Lattice parameter a and density of crystals of space group P-31m that contain nitrogen

PET-OMat-S calculations in UPET 0.3.1 supplied the lattice parameter a and density of the 9 crystals of space group P-31m that contain nitrogen in the following table.

| crystal | a (Å) | density (g/cm³) |
|---|---|---|
| Ti2N | 5.162 | 4.9 |
| V6PN2 | 5.067 | 5.6 |
| V2N | 4.938 | 6.1 |
| Fe2N | 4.718 | 7.5 |
| Nb2N | 5.362 | 8.0 |
| TiW5N6 | 4.896 | 14.4 |
| Ta2N | 5.305 | 15.4 |
| HfW5N6 | 4.954 | 15.6 |
| W2N | 5.064 | 17.0 |

- Nb2N shows the largest lattice parameter a in the table (5.362 Å), Fe2N the smallest (4.718 Å).
- As far as this table goes, the density does not follow the lattice parameter a in any clear way.
- Similar values of lattice parameter a need not imply similar values of density: V6PN2 and W2N have 5.067 Å and 5.064 Å, but 5.6 g/cm³ and 17.0 g/cm³.
- No monotonic trend in the lattice parameter a emerges down the group: V2N 4.938 Å, Nb2N 5.362 Å, Ta2N 5.305 Å.